## The elastic constant C33, bulk modulus and minimum optical phonon frequency of crystals that contain oxygen

Listed below are 11 crystals that contain oxygen together with their elastic constant C33, bulk modulus and minimum optical phonon frequency, as calculated with SevenNet-0 using SevenNet 0.13.0. The mean atomic mass follows from the chemical formula, so it does not depend on the calculations.

```
crystal    structure  C33 (GPa)  mean atomic mass (u)  bulk modulus (GPa)  min. optical phonon at Γ (cm⁻¹)
LaCe2O3        P-3m1      198.2                 77.86              135.49                               86
Ba2NbBiO6     P4/mmm      191.3                 67.25              109.15                             −211
ZnSnO3           R32      220.1                 46.42              153.39                               80
La2NiSiO6     P4/mmm      302.5                 46.06              175.82                             −195
Y2O3            R-3c      166.8                 45.16              137.83                              136
CaMoSnO6        P312       89.9                 38.97               89.17                               63
MgCo7O8         P3m1      134.4                 35.30              102.04                               33
Mg2GeSnO6         R3      220.1                 33.59              149.08                              158
Sc2AlInO6      P-6m2      246.3                 32.77              170.12                             −118
ScFeO3           R3c      217.8                 29.76              166.69                              164
Mg4ScAlO7   P6_3/mmc      237.1                 21.63              134.68                               37
```

The table shows a tendency for the bulk modulus to be higher in crystals whose elastic constant C33 is higher. Mg4ScAlO7 and ScFeO3 run against this tendency. Mg4ScAlO7 has the higher elastic constant C33 of the two (237.1 GPa and 217.8 GPa), while its bulk modulus is lower (134.68 GPa and 166.69 GPa). The highest elastic constant C33 in the table belongs to La2NiSiO6 (302.5 GPa), the lowest to CaMoSnO6 (89.9 GPa). Where the table shows a negative phonon frequency, the mode is imaginary. This implies that the structure is not a stable one as it stands.